Listed here are 8 point defects in crystals that contain carbon with their maximum shift of a host atom, gap between filled and empty levels and defect formation energy. I obtained every value from PBE calculations run in VASP.

| crystal | crystal structure | defect | max. shift of a host atom (Å) | gap between filled and empty levels (eV) | defect formation energy (eV) |
|---|---|---|---|---|---|
| SiC | wurtzite | Li interstitial, cell of 37 atoms | 0.098 | 0.00 | 3.15 |
| AlAuC2N4 | C2/m | Al interstitial, cell of 25 atoms | 0.845 | 0.00 | 1.88 |
| Al6C3N2 | R-3m | N vacancy, cell of 32 atoms | 0.220 | 0.00 | 4.20 |
| Si6GeC5 | P31m | C vacancy (site 1 of 2), cell of 35 atoms | 0.383 | 0.00 | 3.83 |
| Si4GeC3 | I-42m | C-on-Si antisite, cell of 32 atoms | 0.237 | 0.02 | 3.23 |
| Si4SnC5 | R3m | C interstitial, cell of 31 atoms | 0.741 | 0.20 | 5.15 |
| TiSiC2 | P3m1 | C-on-Si antisite (site 1 of 2), cell of 32 atoms | 0.203 | 0.95 | 4.63 |
| Si3SnC4 | P-43m | C-on-Si antisite, cell of 32 atoms | 0.226 | 1.65 | 4.25 |

Where the gap between filled and empty levels is larger, the defect formation energy tends to be higher too. The C-on-Si antisite in Si4GeC3 and the N vacancy in Al6C3N2 go against this: the C-on-Si antisite in Si4GeC3 has the larger gap between filled and empty levels of the two (0.02 eV against 0.00 eV), yet its defect formation energy is lower (3.23 eV against 4.20 eV).

The defect energies are for neutral defects, with atoms exchanged with the pure elements.